Computed values of density, mean nearest-neighbour distance and formation energy for crystals that contain platinum

The table lists the density, mean nearest-neighbour distance and formation energy of 11 crystals that contain platinum, as calculated with PET-OMat-S in UPET.

| crystal | structure | density (g/cm³) | mean nearest-neighbour distance (Å) | formation energy (eV/atom) |
|---|---|---|---|---|
| PdPtW6 | P4/mmm | 18.4 | 2.82 | 0.0986 |
| CuPtW2 | Pmm2 | 17.4 | 2.71 | 0.0411 |
| LaPtSi | I4_1md | 9.0 | 2.69 | -1.1546 |
| LaPt2SiGe | Pmm2 | 10.9 | 2.65 | -1.0411 |
| Ni2Pt3Ir5 | Cm | 19.4 | 2.64 | 0.0467 |
| PtRu2 | CdI2 type | 15.2 | 2.64 | 0.0263 |
| Ga2Cd3Pt3 | Pm | 11.1 | 2.64 | -0.2880 |
| Fe3Ni3Pt | R3m | 10.5 | 2.50 | 0.0076 |
| Fe5Co2Ni2Pt | P4mm | 9.9 | 2.49 | -0.0467 |
| Ni3PtSi4 | P4mm | 8.0 | 2.33 | -0.4572 |
| Co3PtSi4 | Pm | 7.9 | 2.30 | -0.5577 |

The formation energy ranges from -1.1546 eV/atom for LaPtSi to 0.0986 eV/atom for PdPtW6. Crystals with a higher density tend to have a higher formation energy as well. This tendency is not followed by LaPtSi and Co3PtSi4. Although LaPtSi has the higher density (9.0 g/cm³ against 7.9 g/cm³), its formation energy is lower (-1.1546 eV/atom against -0.5577 eV/atom). The formation energy is -1.0411 eV/atom for LaPt2SiGe and -0.2880 eV/atom for Ga2Cd3Pt3, a clear difference, even though the density is almost the same (10.9 g/cm³ and 11.1 g/cm³). The 4 crystals that contain silicon have a mean formation energy of -0.8026 eV/atom, the others one of -0.0163 eV/atom.